### Project table of crystals that contain carbon with minimum direct gap, mean nearest-neighbour distance and density

The table below lists the minimum direct gap, mean nearest-neighbour distance and density of 10 crystals that contain carbon, all calculated with GFN1-xTB in tblite 0.8.0.

```
crystal	structure	minimum direct gap (eV)	mean nearest-neighbour distance (Å)	density (g/cm³)
GeSnC14	P-42m	3.4	1.66	5.1
Si6PbC7	R3m	2.3	1.94	4.5
GeSiC2	P-4m2	3.1	1.95	4.4
Si4SnC5	I-4m2	2.1	1.94	4.1
Si5SnC6	C2	2.0	1.93	4.0
Si2GeC5	Cm	2.5	1.76	4.0
ZrSi5C6	R3	1.4	1.95	3.5
Si6GeC7	I-4m2	2.1	1.94	3.4
TiSi5C6	P3m1	0.9	1.93	3.2
TiSi7C8	P3m1	0.8	1.93	3.1
```

There is a rough trend in the table: a larger minimum direct gap mostly comes with a higher density. An exception to watch for is Si2GeC5. Its minimum direct gap of 2.5 eV is above the 2.1 eV of Si4SnC5, and still its density (4.0 g/cm³) is lower than that of Si4SnC5 (4.1 g/cm³).